## Crystals with the zinc-blende structure: effective electron mass and band gap

This table lists the effective electron mass and band gap of 10 crystals with the zinc-blende structure. The values were calculated with GLLB-SC in GPAW. The structures used here come from an earlier relaxation with PBEsol. The mean atomic mass column was not calculated. It comes from the formula of each crystal.

\begin{tabular}{lrrr}
\hline
crystal & mean atomic mass (u) & electron mass (mₑ) & band gap (eV) \\
\hline
BN & 12.41 & 0.39 & 6.62 \\
ZnTe & 96.49 & 0.11 & 2.10 \\
SiC & 20.05 & 0.30 & 2.50 \\
GaP & 50.35 & 0.32 & 2.52 \\
BeSe & 43.99 & 0.35 & 4.18 \\
BeTe & 68.31 & 0.35 & 3.07 \\
ZnO & 40.69 & 0.23 & 2.17 \\
AlSb & 74.37 & 0.35 & 2.04 \\
BeS & 20.54 & 0.37 & 4.92 \\
AlP & 28.98 & 0.33 & 2.77 \\
\hline
\end{tabular}

In most cases, a larger effective electron mass goes with a larger band gap. Comparing AlSb and SiC shows an exception. The effective electron mass is larger for AlSb (0.35 mₑ) than for SiC (0.30 mₑ). The band gap, however, is smaller for AlSb (2.04 eV) than for SiC (2.50 eV). In the series BeS 4.92 eV, BeSe 4.18 eV, BeTe 3.07 eV, one element is replaced by the next one down its group. Each step decreases the band gap.